The table lists the calculated densities of states near the Fermi level of 6 crystals of two elements, obtained with WC in GPAW 26.7.0. Prior to these calculations, the structures were relaxed with PBEsol. The mean atomic mass follows from the formula and is not a calculated result.

```json
[
  {"crystal": "LiC6", "structure": "P6/mmm", "DOS within 0.2 eV of the Fermi level (states/eV per atom)": 0.158, "mean atomic mass (u)": 11.3},
  {"crystal": "Si2C", "structure": "I-4m2", "DOS within 0.2 eV of the Fermi level (states/eV per atom)": 0.214, "mean atomic mass (u)": 22.7},
  {"crystal": "InAu2", "structure": "P6_3/mmc", "DOS within 0.2 eV of the Fermi level (states/eV per atom)": 0.244, "mean atomic mass (u)": 169.6},
  {"crystal": "YCu5", "structure": "P6/mmm", "DOS within 0.2 eV of the Fermi level (states/eV per atom)": 0.553, "mean atomic mass (u)": 67.8},
  {"crystal": "CoNi", "structure": "P4/mmm", "DOS within 0.2 eV of the Fermi level (states/eV per atom)": 1.169, "mean atomic mass (u)": 58.8},
  {"crystal": "MnPt7", "structure": "Cmmm", "DOS within 0.2 eV of the Fermi level (states/eV per atom)": 1.230, "mean atomic mass (u)": 177.6}
]
```

Of all entries, MnPt7 has the highest density of states near the Fermi level and LiC6 the lowest density of states near the Fermi level, with 1.230 states/eV per atom and 0.158 states/eV per atom. In general, the density of states near the Fermi level is higher for crystals whose mean atomic mass is higher. Compared with CoNi, InAu2 has the higher mean atomic mass (169.6 u against 58.8 u), yet its density of states near the Fermi level is lower, at 0.244 states/eV per atom against 1.169 states/eV per atom.